### Computed density and mean nearest-neighbour distance for a set of crystals that contain platinum

For 11 crystals that contain platinum, the density and mean nearest-neighbour distance given below were obtained from PET-MAD-S 1.6 calculations performed with UPET. Only the mean atomic mass is taken directly from the formula rather than from the calculations.

| crystal | structure | density (g/cm³) | mean nearest-neighbour distance (Å) | mean atomic mass (u) |
|---|---|---|---|---|
| Pt2SiGe | Pmc2_1 | 12.9 | 2.45 | 123 |
| AlAgPt2F12 | P-1 | 6.0 | 1.89 | 47 |
| Ni2Pt2Si3Ge | Pm | 9.9 | 2.36 | 83 |
| ZnIn2Pt | P4/mmm | 11.0 | 2.77 | 123 |
| CuPt | C2/m | 15.7 | 2.59 | 129 |
| CdPt | P4/mmm | 15.0 | 2.84 | 154 |
| NiPtSiGe | Pm | 10.3 | 2.36 | 89 |
| Ti4Pd3PtSi8 | Pm | 6.6 | 2.46 | 58 |
| KPt2Se3 | R-3m | 7.1 | 2.61 | 111 |
| Ga3Pt5 | Cmmm | 16.5 | 2.61 | 148 |
| PtRu3 | P-6m2 | 14.8 | 2.66 | 125 |

In general, a larger mean nearest-neighbour distance is accompanied by a higher mean atomic mass. An exception is ZnIn2Pt: its mean nearest-neighbour distance (2.77 Å) is larger than that of CuPt (2.59 Å), yet its mean atomic mass (123 u) is lower than that of CuPt (129 u). Ti4Pd3PtSi8 and NiPtSiGe likewise do not follow the tendency. With 2.46 Å, the mean nearest-neighbour distance of Ti4Pd3PtSi8 is larger than the 2.36 Å of NiPtSiGe, but its mean atomic mass (58 u) is lower than that of NiPtSiGe (89 u). The largest mean nearest-neighbour distance in the table is that of CdPt, at 2.84 Å, whereas AlAgPt2F12, at 1.89 Å, has the smallest.